The table below lists the change in volume per atom, density of states near the Fermi level and distance to the site's neighbours of 9 point defects in crystals that contain carbon, calculated with r2SCAN in GPAW 26.7.0.

| crystal | crystal structure | defect | change in volume (%) | DOS within 0.4 eV of the Fermi level (states/eV per atom) | mean distance to neighbours (Å) |
|---|---|---|---|---|---|
| Ti3GeC2 | P6_3/mmc | 16.7% Zr | 4.1 | 0.30 | 2.22 |
| TaNbC2 | P-3m1 | 25% Sb | 3.1 | 0.34 | 2.24 |
| Ti4CN3 | Cmmm | 16.7% F | 2.6 | 0.33 | 2.29 |
| Hf2InC | P6_3/mmc | 25% B | 1.7 | 0.31 | 2.32 |
| Nb2CN | Imm2 | 25% B | 1.4 | 0.56 | 2.27 |
| HfTi2C3 | P-3m1 | 25% W | −0.1 | 0.19 | 2.19 |
| HfTaC2 | R-3m | 14.3% W | −0.6 | 0.27 | 2.23 |
| Si4GeC | P3m1 | Al-doped, cell of 24 atoms | −0.6 | 0.10 | 1.98 |
| Si5C | P-6m2 | 10% B | −8.2 | 0.13 | 1.66 |

The change in volume per atom ranges from −8.2 % for Si5C with 10% B to 4.1 % for Ti3GeC2 with 16.7% Zr. On the whole, the density of states near the Fermi level follows the change in volume per atom, with a larger change in volume per atom usually accompanied by a higher density of states near the Fermi level. Compared with Nb2CN with 25% B, Ti3GeC2 with 16.7% Zr has the larger change in volume per atom (4.1 % against 1.4 %), but its density of states near the Fermi level, 0.30 states/eV per atom, is lower than the 0.56 states/eV per atom of Nb2CN with 25% B.